The following table gives 9 crystals of space group P-3m1 that contain fluorine together with their static permittivity and formation energy, as obtained from PBEsol calculations run in Quantum ESPRESSO. The mean atomic mass, by contrast, is not a result of the calculations. It can be found from the formula.

| crystal | static relative permittivity | mean atomic mass (u) | formation energy (eV/atom) |
|---|---|---|---|
| K2SnF6 | 9.34 | 34.54 | −2.75 |
| Ag2PtF6 | 11.73 | 58.31 | −1.16 |
| SrCa2F6 | 8.13 | 31.31 | −3.96 |
| Cd2HgF6 | 9.46 | 59.93 | −1.91 |
| Cs2SnF6 | 7.62 | 55.39 | −2.79 |
| Al2GaF9 | 5.27 | 24.56 | −3.24 |
| K2GeF6 | 7.69 | 29.42 | −2.78 |
| Cs2TiF6 | 8.57 | 47.52 | −3.31 |
| MgCd2F6 | 15.13 | 40.35 | −2.56 |

A higher formation energy and a higher static permittivity tend to go together in these crystals, even if not every crystal fits the pattern. Not every pair follows this pattern. Compare Cs2SnF6 and SrCa2F6: Cs2SnF6 has the higher formation energy, −2.79 eV/atom to −3.96 eV/atom, and still its static permittivity, 7.62, is lower than the 8.13 of SrCa2F6.